Listed below are 15 bismuth-doped crystals that contain oxygen together with their maximum atomic spin moment and gap between filled and empty levels. These values were obtained from calculations with r2SCAN performed in the unnamed plane-wave code.

| crystal | crystal structure | defect | max. spin moment of an atom (μB) | gap between filled and empty levels (eV) |
|---|---|---|---|---|
| CrReO4 | P-43m | Bi-doped, cell of 48 atoms | 3.314 | 0.2 |
| GeNi2O4 | spinel | Bi-doped, cell of 28 atoms | 1.656 | 0.0 |
| SiO2 | P3_221 | Bi-doped, cell of 27 atoms | 0.305 | 0.9 |
| BaSc2Se4O12 | P-1 | Bi-doped, cell of 38 atoms | 0.291 | 0.3 |
| Mg2SiO4 | P-3m1 | Bi-doped, cell of 42 atoms | 0.287 | 0.8 |
| CaTiGeO5 | C2/c | Bi-doped, cell of 32 atoms | 0.282 | 0.5 |
| SrHfO3 | I4/mcm | Bi-doped, cell of 40 atoms | 0.232 | 0.0 |
| Ba2SnO4 | I4/mmm | Bi-doped, cell of 35 atoms | 0.220 | 0.3 |
| CaAl2O4 | P2_1/m | Bi-doped, cell of 28 atoms | 0.190 | 1.3 |
| La2MgGeO6 | R-3 | Bi-doped, cell of 70 atoms | 0.186 | 0.6 |
| SnSiO4 | I-4 | Bi-doped, cell of 30 atoms | 0.174 | 0.6 |
| BaZr2SnO6 | Pmm2 | Bi-doped, cell of 40 atoms | 0.170 | 0.7 |
| HfO2 | P4_2/nmc | Bi-doped, cell of 48 atoms | 0.155 | 0.4 |
| MgCdSn2O6 | R3 | Bi-doped, cell of 40 atoms | 0.137 | 0.0 |
| SrTiO3 | Amm2 | Bi-doped, cell of 30 atoms | 0.131 | 0.1 |

The maximum atomic spin moment ranged from 0.131 μB for Bi-doped SrTiO3 to 3.314 μB for Bi-doped CrReO4. The values in the table gave no indication that the maximum atomic spin moment depended on the gap between filled and empty levels in a systematic way.